Here we collect the lattice parameter a and bulk modulus of 11 crystals of the CsCl type. Every value was calculated with MACE-MPA-0, using MACE 0.3.16.

```
crystal,a (Å),bulk modulus (GPa)
GdMg,3.8225,40
HfOs,3.2544,236
NbW,3.2430,271
ZnAu,3.1852,119
ZnAg,3.1806,87
FeRh,3.0165,198
TiCu,3.0791,113
ZnCu,2.9635,112
CuPd,3.0230,144
HfRu,3.2441,196
LuMg,3.7329,47
```

Looking down the bulk modulus column, the largest value belongs to NbW (271 GPa) and the smallest to GdMg (40 GPa). Sorting by lattice parameter a leaves the bulk modulus scattered without a clear pattern. Swapping one element for the next heavier one in its group does not change the bulk modulus consistently, as this series shows: ZnCu 112 GPa, ZnAg 87 GPa, ZnAu 119 GPa.